The table lists substitution energy and distance to the site's neighbours for 14 phosphorus-doped crystals. All values were calculated with PET-OMat-S in UPET.

| crystal | crystal structure | defect | substitution energy (eV) | mean distance to neighbours (Å) |
|---|---|---|---|---|
| MgC2 | I4/mmm | P-doped, cell of 24 atoms | 1.3 | 1.594 |
| Si4GeC3 | Amm2 | P-doped, cell of 32 atoms | -1.5 | 2.177 |
| Si3Ge | Pmma | P-doped, cell of 32 atoms | 0.1 | 2.368 |
| NaCrS2 | R-3m | P-doped, cell of 28 atoms | 1.9 | 2.381 |
| TaNO | P2_1/c | P-doped, cell of 48 atoms | 4.5 | 2.386 |
| Sc3ZrN4 | Pm-3m | P-doped, cell of 32 atoms | 3.0 | 2.427 |
| Zn3Cd3Se2S4 | P3m1 | P-doped, cell of 36 atoms | 2.0 | 2.433 |
| SiGe5Sn2 | I-4 | P-doped, cell of 32 atoms | 0.1 | 2.451 |
| InCo3SnS2 | R-3m | P-doped, cell of 28 atoms | 0.9 | 2.477 |
| Ti2SeS | Pmm2 | P-doped, +1.2% biaxial strain in the (010) plane, cell of 32 atoms | 0.5 | 2.487 |
| Cd2SeS | P3m1 | P-doped, cell of 36 atoms | 1.7 | 2.493 |
| Zr3Hf2S10 | – | P-doped, sheet, cell of 30 atoms | 2.5 | 2.565 |
| Sn2SeO3 | R-3m | P-doped, cell of 24 atoms | 1.9 | 2.570 |
| PaSO | half-Heusler | P-doped, cell of 24 atoms | 1.2 | 2.621 |

In this table, the substitution energy and the distance to the site's neighbours show no clear relation. The substitution energy is highest for P-doped TaNO (4.5 eV) and lowest for P-doped Si4GeC3 (-1.5 eV).

The defects considered here are neutral. Atoms removed or added are exchanged with the pure elements.